Here 9 crystals that contain arsenic are compared by their density and mean nearest-neighbour distance, each value calculated with PBE as implemented in VASP.

| crystal | structure | density (g/cm³) | mean nearest-neighbour distance (Å) |
|---|---|---|---|
| Na6BiAs | P-6m2 | 3.1 | 3.03 |
| Al5Ga3B2As10 | R3m | 4.2 | 2.37 |
| AlAsO3 | R3m | 4.3 | 1.85 |
| Al2Ga5In3As10 | Pm | 4.9 | 2.51 |
| Ga4InSb2As3 | Imm2 | 5.2 | 2.57 |
| GaAs | rock salt | 6.1 | 2.70 |
| BaFeAgAs2 | I-4m2 | 6.5 | 2.75 |
| PbSbAsO6 | P312 | 6.5 | 1.98 |
| GaNi2As | Pmn2_1 | 7.9 | 2.37 |

For this set, knowing density tells us little about mean nearest-neighbour distance. Reading down the column, GaNi2As has the highest density, 7.9 g/cm³, and Na6BiAs the lowest, 3.1 g/cm³.

Since PBE usually gives volumes slightly above the measured ones, its densities are slightly too low.